# Crystals that contain aluminium: formation energy, mean nearest-neighbour distance and effective hole mass

We look at 8 crystals that contain aluminium. Their formation energy, mean nearest-neighbour distance and effective hole mass were calculated with r2SCAN. The code was VASP 6.6.1.

\begin{tabular}{lrrrr}
\hline
crystal & structure & formation energy (eV/atom) & mean nearest-neighbour distance (Å) & hole mass (mₑ) \\
\hline
AlGa3Sb2As2 & Amm2 & -0.3283 & 2.53 & 0.092 \\
Al2O3 & R3m & -3.2659 & 1.86 & 0.805 \\
Sc4AlInN6 & C2/m & -1.6336 & 2.17 & 0.516 \\
YAl2BiO6 & P-3m1 & -2.8507 & 1.94 & 1.519 \\
Al3SbAs2 & C222 & -0.4754 & 2.50 & 0.261 \\
AlIn3BP5 & Cm & -0.2946 & 2.27 & 0.235 \\
LaAlO3 & R-3c & -3.6876 & 2.03 & 1.630 \\
Al3GaPN3 & P1 & -1.0205 & 1.96 & 0.380 \\
\hline
\end{tabular}

Compare formation energy and effective hole mass. In most cases, the crystal with the higher formation energy has the smaller effective hole mass. Compare YAl2BiO6 with Al2O3. YAl2BiO6 has the higher formation energy: −2.8507 eV/atom against −3.2659 eV/atom. Its effective hole mass is larger, though: 1.519 mₑ against 0.805 mₑ.

The highest formation energy in the table belongs to AlIn3BP5. The lowest belongs to LaAlO3. The mean formation energy is −3.2681 eV/atom for the 3 crystals that contain oxygen, and −0.7505 eV/atom for the others.